This section reports the band gaps of 10 crystals that contain tellurium. The values were computed at the revPBE0 level using VASP. Before these calculations, all structures were relaxed with r2SCAN. The mean atomic mass is determined by the formula and does not depend on the calculations.

| crystal | structure | band gap (eV) | mean atomic mass (u) |
|---|---|---|---|
| MgTe | wurtzite | 4.06 | 76.0 |
| MgTe | zinc blende | 4.01 | 76.0 |
| BeCdTeSe | Pmm2 | 2.59 | 82.0 |
| ZnCdTeSe | Pmm2 | 2.17 | 96.1 |
| Mg3HgTe4 | P-43m | 2.66 | 98.0 |
| MgHgTe2 | P-4m2 | 2.06 | 120.0 |
| CdHgTeSe | Pmm2 | 1.20 | 129.9 |
| GaAgHg2Te4 | I-42m | 1.18 | 136.1 |
| MgHg3Te4 | P-43m | 1.40 | 142.1 |
| HgTe | zinc blende | 0.65 | 164.1 |

The band gap ranges from 0.65 eV for HgTe to 4.06 eV for MgTe (wurtzite). Where the band gap is larger, the mean atomic mass is mostly lower. The tendency does not hold for Mg3HgTe4 and BeCdTeSe: Mg3HgTe4 has the larger band gap, 2.66 eV against 2.59 eV, but a higher mean atomic mass, 98.0 u against 82.0 u. The mean band gap is 1.52 eV for the 6 crystals that contain mercury. It is 3.21 eV for all other crystals in the table.